Listed here are 12 tellurium vacancies with their gap between filled and empty levels, outward shift of the neighbours and defect formation energy, all calculated at the PBE+D3(BJ) level using the unnamed plane-wave code.

<table>
<tr><th>crystal</th><th>crystal structure</th><th>defect</th><th>gap between filled and empty levels (eV)</th><th>mean outward shift of neighbours (Å)</th><th>defect formation energy (eV)</th></tr>
<tr><td>Mo2Te2SeS</td><td>P3m1</td><td>Te vacancy (site 2 of 2), cell of 23 atoms</td><td>0.000</td><td>-0.048</td><td>2.53</td></tr>
<tr><td>WMoTe2S2</td><td>P-6m2</td><td>Te vacancy, cell of 23 atoms</td><td>0.000</td><td>-0.092</td><td>2.01</td></tr>
<tr><td>Sb2Te3</td><td>R-3m</td><td>Te vacancy (6-fold site), cell of 34 atoms</td><td>0.000</td><td>-0.135</td><td>1.97</td></tr>
<tr><td>Mo4Te3S5</td><td>P3m1</td><td>Te vacancy (site 1 of 3), cell of 35 atoms</td><td>0.000</td><td>-0.029</td><td>1.95</td></tr>
<tr><td>Ga4TeSe3</td><td>P3m1</td><td>Te vacancy, cell of 31 atoms</td><td>0.147</td><td>-0.317</td><td>1.92</td></tr>
<tr><td>Bi3SbTe6</td><td>Pm</td><td>Te vacancy (site 2 of 6), cell of 29 atoms</td><td>0.177</td><td>-0.138</td><td>1.92</td></tr>
<tr><td>As2Te3</td><td>C2/m</td><td>Te vacancy (site 1 of 3), cell of 29 atoms</td><td>0.032</td><td>0.055</td><td>1.68</td></tr>
<tr><td>BiSb3Te4S2</td><td>R3m</td><td>Te vacancy (site 3 of 4), cell of 29 atoms</td><td>0.182</td><td>-0.177</td><td>1.64</td></tr>
<tr><td>Sb4Te3Se3</td><td>C2/m</td><td>Te vacancy (6-fold site), cell of 29 atoms</td><td>0.000</td><td>-0.196</td><td>1.61</td></tr>
<tr><td>BiSb5Te9</td><td>Cm</td><td>Te vacancy (site 4 of 9), cell of 29 atoms</td><td>0.180</td><td>-0.172</td><td>1.53</td></tr>
<tr><td>BiSb3Te5Se</td><td>R3m</td><td>Te vacancy (site 3 of 5), cell of 29 atoms</td><td>0.260</td><td>-0.218</td><td>1.40</td></tr>
<tr><td>In4TeSeS2</td><td>P3m1</td><td>Te vacancy, cell of 31 atoms</td><td>0.460</td><td>-0.345</td><td>1.30</td></tr>
</table>

The outward shift of the neighbours generally follows the defect formation energy: where one is higher, the other is usually larger. The tendency does not hold for the Te vacancy in Sb2Te3 against the Te vacancy in As2Te3: the defect formation energy is higher for the Te vacancy in Sb2Te3 (1.97 eV against 1.68 eV), whereas its outward shift of the neighbours is smaller (-0.135 Å against 0.055 Å). The defect formation energy hardly separates the Te vacancy in Mo4Te3S5 (1.95 eV) from the Te vacancy in Ga4TeSe3 (1.92 eV), yet their outward shifts of the neighbours are -0.029 Å and -0.317 Å. The Te vacancy in As2Te3 has the largest outward shift of the neighbours in the table (0.055 Å), and the Te vacancy in In4TeSeS2 the smallest outward shift of the neighbours (-0.345 Å). All defects are neutral, with energies given for atoms exchanged with the pure elements.